### Computed maximum atomic spin moment and formation energy across crystals of space group P-1 that contain oxygen

The table below lists the maximum atomic spin moment and formation energy of 8 crystals of space group P-1 that contain oxygen, all calculated with PBE+U in VASP 6.6.1. Whether every crystal here can be made is beyond what these calculations show. Some exist only as computed structures.

\begin{tabular}{lrr}
\hline
crystal & max. spin moment of an atom (μB) & formation energy (eV/atom) \\
\hline
V2NiO6 & 1.8 & -2.091 \\
V7ZnO12 & 1.9 & -2.262 \\
Cs2CrGe3O9 & 2.1 & -2.106 \\
NaNiOF2 & 2.1 & -1.897 \\
Zn3Co2O5 & 2.7 & -1.474 \\
Na2Mn3PdO6 & 3.7 & -1.540 \\
NaFeGe3O8 & 4.3 & -2.036 \\
Li3MnB3O7 & 4.6 & -2.622 \\
\hline
\end{tabular}

The maximum atomic spin moment does not follow the formation energy in any obvious pattern within this set.